# Maximum shift of a host atom and outward shift of the neighbours of point defects in crystals that contain gold

For 8 point defects in crystals that contain gold, the table gives the maximum shift of a host atom and outward shift of the neighbours as calculated with PET-OMat-S in UPET.

| crystal | crystal structure | defect | max. shift of a host atom (Å) | mean outward shift of neighbours (Å) |
|---|---|---|---|---|
| Co3Au | Cu3Au type | Au vacancy, cell of 31 atoms | 0.106 | -0.106 |
| Li2AuP | P6_3/mmc | Au vacancy, +1.2% biaxial strain in the (0001) plane, cell of 71 atoms | 0.554 | -0.069 |
| Au5Sn | R32 | Au vacancy (next to 10 Au and 2 Sn), cell of 23 atoms | 0.119 | -0.058 |
| Cu2Au | CdI2 type | Au vacancy, cell of 26 atoms | 0.076 | -0.057 |
| Fe2Ni2CuAu | Pm | Cu-on-Ni antisite (next to 2 Au, 1 Cu, 3 Fe and 6 Ni), cell of 36 atoms | 0.025 | 0.015 |
| Mg2Cu3Au | R-3m | Mg-on-Au antisite, −0.75% biaxial strain in the (0001) plane, cell of 24 atoms | 0.091 | 0.022 |
| In4AuPt | R-3m | Au-on-Pt antisite, cell of 24 atoms | 0.058 | 0.057 |
| ScAuSn | half-Heusler | Sn-on-Sc antisite, cell of 24 atoms | 0.065 | 0.065 |

Of all the crystals listed, the Au vacancy in Li2AuP has the largest maximum shift of a host atom (0.554 Å) and the Cu-on-Ni antisite in Fe2Ni2CuAu the smallest (0.025 Å). A larger maximum shift of a host atom mostly goes with a smaller outward shift of the neighbours in this table. The Sn-on-Sc antisite in ScAuSn goes against this tendency. Its maximum shift of a host atom is larger than that of the Cu-on-Ni antisite in Fe2Ni2CuAu (0.065 Å against 0.025 Å), yet its outward shift of the neighbours, 0.065 Å, is larger than the 0.015 Å of the Cu-on-Ni antisite in Fe2Ni2CuAu.